This table gives the density and volume per atom for 11 crystals that contain chromium. The values come from calculations with PBE, done in SIESTA. The mean atomic mass follows directly from the formula. No calculation is needed for it.

<table>
<tr><th>crystal</th><th>density (g/cm³)</th><th>volume per atom (Å³)</th><th>mean atomic mass (u)</th></tr>
<tr><td>Mn3CrO8 (C2/m)</td><td>5.1</td><td>9.4</td><td>29</td></tr>
<tr><td>CrC (rock salt)</td><td>6.3</td><td>8.4</td><td>32</td></tr>
<tr><td>TiNbCrN3 (Imm2)</td><td>6.6</td><td>9.9</td><td>39</td></tr>
<tr><td>CrReS4 (P2/m)</td><td>6.6</td><td>15.3</td><td>61</td></tr>
<tr><td>Cr8CN3 (C222)</td><td>6.7</td><td>9.7</td><td>39</td></tr>
<tr><td>Cr3In2 (R-3m)</td><td>7.7</td><td>16.6</td><td>77</td></tr>
<tr><td>CrMo2N3 (R32)</td><td>8.3</td><td>9.5</td><td>48</td></tr>
<tr><td>Cr2WMoN4 (P-3m1)</td><td>9.9</td><td>9.2</td><td>55</td></tr>
<tr><td>HfCrCN (Cm)</td><td>10.0</td><td>10.7</td><td>64</td></tr>
<tr><td>Zr2Cr2ReW (C2/m)</td><td>10.9</td><td>16.7</td><td>109</td></tr>
<tr><td>HfCrMo2 (P2/m)</td><td>10.9</td><td>16.1</td><td>106</td></tr>
</table>

The volume per atom and the mean atomic mass tend to rise together. Where the volume per atom is larger, the mean atomic mass is mostly higher too. TiNbCrN3 and Cr2WMoN4 go against this tendency. The volume per atom of TiNbCrN3 is larger, 9.9 Å³ against 9.2 Å³. Yet its mean atomic mass is lower, 39 u against 55 u. The volume per atom of Zr2Cr2ReW is 16.7 Å³, the largest in the table. The volume per atom of CrC is 8.4 Å³, the smallest. The 5 crystals that contain nitrogen have a mean volume per atom of 9.8 Å³. For the others, the mean is 13.8 Å³.